Zinc-doped crystals that contain silicon and their calculated change in volume per atom and distance to the site's neighbours

The following table reports calculated values of the change in volume per atom and distance to the site's neighbours for 13 zinc-doped crystals that contain silicon, obtained at the PET-OMat-S level in UPET.

| crystal | crystal structure | defect | change in volume (%) | mean distance to neighbours (Å) |
|---|---|---|---|---|
| NiRuSi2 | P2_1 | Zn-doped, cell of 32 atoms | 0.670 | 2.67 |
| Ni2Pt2SiGe3 | Pm | Zn-doped, cell of 32 atoms | 0.104 | 2.66 |
| AlMoSi | P3_212 | Zn-doped, cell of 27 atoms | 0.081 | 2.69 |
| Ni3PtSi2Ge2 | Amm2 | Zn-doped, cell of 32 atoms | 1.753 | 2.69 |
| Cu2HgSiTe4 | I-42m | Zn-doped, cell of 40 atoms | -1.047 | 2.71 |
| ScInSi2O7 | C2 | Zn-doped, cell of 44 atoms | -0.560 | 2.19 |
| PdSi | Pnma | Zn-doped, cell of 32 atoms | -0.008 | 2.65 |
| CaNi2Si | P6_3/mmc | Zn-doped, cell of 32 atoms | 1.152 | 2.48 |
| SrAl2Si2 | P-3m1 | Zn-doped, cell of 30 atoms | -0.013 | 2.57 |
| Pt3IrSi4 | Pm | Zn-doped, cell of 32 atoms | 0.346 | 2.65 |
| Mo5SiB2 | I4/mcm | Zn-doped, cell of 32 atoms | 0.372 | 2.64 |
| Ti2SiGe | Pmmm | Zn-doped, cell of 32 atoms | -0.291 | 2.81 |
| NbPt4MoSi6 | Pm | Zn-doped, cell of 24 atoms | -0.134 | 2.57 |

Knowing the change in volume per atom of a crystal in this set says little about its distance to the site's neighbours, since the two vary without any evident pattern. The 3 crystals that contain germanium have a mean distance to the site's neighbours of 2.72 Å, compared with 2.58 Å for the remainder.